Below are densities of states near the Fermi level of 12 crystals that contain molybdenum. They come from optB86b-vdW calculations run in VASP. The geometries used here were relaxed with PBE first. The mean atomic mass comes directly from the formula, not from the calculations.

| crystal | DOS within 0.2 eV of the Fermi level (states/eV per atom) | mean atomic mass (u) |
|---|---|---|
| ZrWMo2N4 (P-3m1) | 0.386 | 65 |
| HfMo (Cmmm) | 1.064 | 137 |
| CoMoSi2 (P4/mmm) | 0.729 | 53 |
| MoSi2 (I4/mmm) | 0.086 | 51 |
| TiMo (Cmmm) | 1.227 | 72 |
| MoP (WC type) | 0.405 | 63 |
| MoH (P4_2/mmc) | 0.570 | 48 |
| LaMoN3 (P4mm) | 0.098 | 55 |
| AlMoN (P4/nmm) | 0.435 | 46 |
| MoBiN3 (P4mm) | 0.131 | 69 |
| TiMo2Si2C5 (R3m) | 0.432 | 36 |
| ZrMoN2 (P-3m1) | 0.331 | 54 |

Between the density of states near the Fermi level and the mean atomic mass, this table shows no clear connection. The mean density of states near the Fermi level is 0.276 states/eV per atom among the 5 crystals that contain nitrogen. It is 0.645 states/eV per atom among the others. The highest density of states near the Fermi level belongs to TiMo. The lowest belongs to MoSi2.